A table of crystals that contain oxygen with mean nearest-neighbour distance, bulk modulus, Poisson's ratio and Young's modulus

This table lists 11 crystals that contain oxygen. For each one it gives the mean nearest-neighbour distance, bulk modulus, Poisson's ratio and Young's modulus. All values were calculated with PBE+U in VASP 6.6.1.

| crystal | structure | mean nearest-neighbour distance (Å) | bulk modulus (GPa) | Poisson's ratio | Young's modulus (GPa) |
|---|---|---|---|---|---|
| W2MoO9 | Cmmm | 1.91 | 170.36 | 0.2362 | 270 |
| HfSnO3 | cubic perovskite | 2.24 | 167.42 | 0.2878 | 213 |
| Cu2O | Pn-3m | 1.85 | 96.90 | 0.4607 | 23 |
| Ce3ZrO8 | P4/mmm | 2.33 | 193.78 | 0.3312 | 196 |
| BaTiSO2 | P4/mmm | 2.32 | 111.11 | 0.2465 | 169 |
| TiSnO3 | cubic perovskite | 2.15 | 171.54 | 0.2833 | 223 |
| WMoO6 | Amm2 | 1.80 | 118.57 | 0.2986 | 143 |
| ZrSnO3 | cubic perovskite | 2.26 | 157.36 | 0.2982 | 191 |
| GeCO4 | F-43m | 1.44 | 149.59 | 0.4490 | 46 |
| CsLiCrO4 | F-43m | 1.95 | 34.86 | 0.3407 | 33 |
| WO3 | Cmcm | 1.82 | 148.22 | 0.3100 | 169 |

Which crystal has the highest Young's modulus? That's W2MoO9, at 270 GPa. The lowest belongs to Cu2O, at 23 GPa. Now compare the Young's modulus with the bulk modulus. A higher Young's modulus mostly comes with a higher bulk modulus. The trend isn't perfect. Compare BaTiSO2 with GeCO4. Young's modulus: 169 GPa and 46 GPa. Bulk modulus: 111.11 GPa and 149.59 GPa. So BaTiSO2 has the higher Young's modulus, but its bulk modulus is lower. One more case is W2MoO9 against Ce3ZrO8. The Young's modulus goes 270 GPa for W2MoO9 and 196 GPa for Ce3ZrO8. The bulk modulus goes 170.36 GPa for W2MoO9 and 193.78 GPa for Ce3ZrO8. So W2MoO9 has the higher Young's modulus, but its bulk modulus is lower. Look at TiSnO3 223 GPa, ZrSnO3 191 GPa, HfSnO3 213 GPa. One element walking down its group. The Young's modulus changes direction along the way. Now group them. Crystals that contain tin: 3 of them, mean Young's modulus 209 GPa. All the others: mean Young's modulus 131 GPa.